Here you find calculated distance to the site's neighbours and substitution energy for 13 point defects in crystals that contain arsenic. The method is r2SCAN+rVV10, and the program is the unnamed code.

\begin{tabular}{lrrrr}
\hline
crystal & crystal structure & defect & mean distance to neighbours (Å) & substitution energy (eV) \\
\hline
As2Te3 & C2/m & Pb-doped, cell of 30 atoms & 3.11 & -0.18 \\
TaAs & I4\_1md & Bi-doped, cell of 36 atoms & 2.74 & 3.10 \\
Al4Ga2Sb5As & P3m1 & Mg-doped, cell of 48 atoms & 2.73 & 0.43 \\
Al5GaAs3P3 & P3m1 & Pb-doped, cell of 48 atoms & 2.67 & 2.73 \\
GaInBiAs & R3m & Zn-doped, cell of 28 atoms & 2.55 & 0.31 \\
CaMnBiAs & I4/mmm & Ni-doped, +3\% biaxial strain in the (001) plane, cell of 40 atoms & 2.52 & 1.06 \\
ZnSnAs2 & I-42d & Au-doped, cell of 32 atoms & 2.51 & 1.31 \\
CdGeAs2 & I-42d & Zn-doped, cell of 40 atoms & 2.48 & -0.21 \\
InAs & wurtzite & Ga-doped, cell of 36 atoms & 2.48 & -0.02 \\
Ga3InAs4 & Amm2 & Zn-doped, cell of 32 atoms & 2.41 & 0.43 \\
GaAlAs2 & Cm & Si-doped, cell of 36 atoms & 2.40 & 1.81 \\
Li3AsO4 & Pmn2\_1 & N-doped, cell of 32 atoms & 1.96 & 5.23 \\
LaAsO4 & I4\_1/a & Ge-doped, cell of 24 atoms & 1.76 & 1.39 \\
\hline
\end{tabular}

In this table, substitution energy and distance to the site's neighbours show no clear relation. Ge-doped LaAsO4 has the smallest distance to the site's neighbours of all entries. Pb-doped As2Te3 has the largest distance to the site's neighbours. Defect energies here refer to the pure elements as the source and sink of atoms. The defects are neutral.